Below are the outward shift of the neighbours, defect formation energy and maximum shift of a host atom of 13 hafnium vacancies, all calculated with PET-OMAD-S in UPET 0.3.1.

| crystal | crystal structure | defect | mean outward shift of neighbours (Å) | defect formation energy (eV) | max. shift of a host atom (Å) |
|---|---|---|---|---|---|
| HfTe2 | – | Hf vacancy, sheet, cell of 35 atoms | -0.07 | 2.000 | 0.09 |
| HfTiGa4 | I-4m2 | Hf vacancy, cell of 23 atoms | -0.07 | 2.141 | 0.16 |
| SrHfB2C2 | P-3m1 | Hf vacancy, cell of 23 atoms | -0.04 | 1.979 | 0.06 |
| HfH2 | I4/mmm | Hf vacancy, cell of 47 atoms | -0.03 | 0.203 | 0.05 |
| SrHfRu2Si2 | P4mm | Hf vacancy, cell of 23 atoms | -0.01 | 1.621 | 0.09 |
| Hf2Au | I4/mmm | Hf vacancy, −0.75% biaxial strain in the (001) plane, cell of 26 atoms | -0.01 | 2.861 | 0.15 |
| Hf6Ta2TeSe14S | – | Hf vacancy (site 4 of 4), sheet, cell of 23 atoms | 0.00 | 5.345 | 0.17 |
| ZrHf | WC type | Hf vacancy, +3% biaxial strain in the (0001) plane, cell of 35 atoms | 0.00 | 2.293 | 0.06 |
| HfTa2NbC4 | Cmmm | Hf vacancy, cell of 31 atoms | 0.00 | 5.889 | 0.07 |
| Hf3TiN4 | I4/mmm | Hf vacancy (site 1 of 2), cell of 31 atoms | 0.04 | 2.912 | 0.11 |
| Zr2HfTiN4 | P4/mmm | Hf vacancy, cell of 31 atoms | 0.06 | 3.449 | 0.09 |
| Hf2Ta3C5 | R-3m | Hf vacancy, cell of 29 atoms | 0.07 | 7.717 | 0.08 |
| Hf6C5 | C2/m | Hf vacancy (site 1 of 2), cell of 32 atoms | 0.10 | 5.167 | 0.12 |

Crystals with a larger outward shift of the neighbours mostly have a higher defect formation energy as well, though not in every case. Compare the Hf vacancy in SrHfRu2Si2 with the Hf vacancy in HfTiGa4. The outward shift of the neighbours of the Hf vacancy in SrHfRu2Si2 is larger (-0.01 Å against -0.07 Å), and still its defect formation energy of 1.621 eV is lower than that of the Hf vacancy in HfTiGa4, which is 2.141 eV. The highest defect formation energy belongs to the Hf vacancy in Hf2Ta3C5 (7.717 eV), while the Hf vacancy in HfH2 has the lowest (0.203 eV). The defect energies are for neutral defects, with atoms exchanged with the pure elements.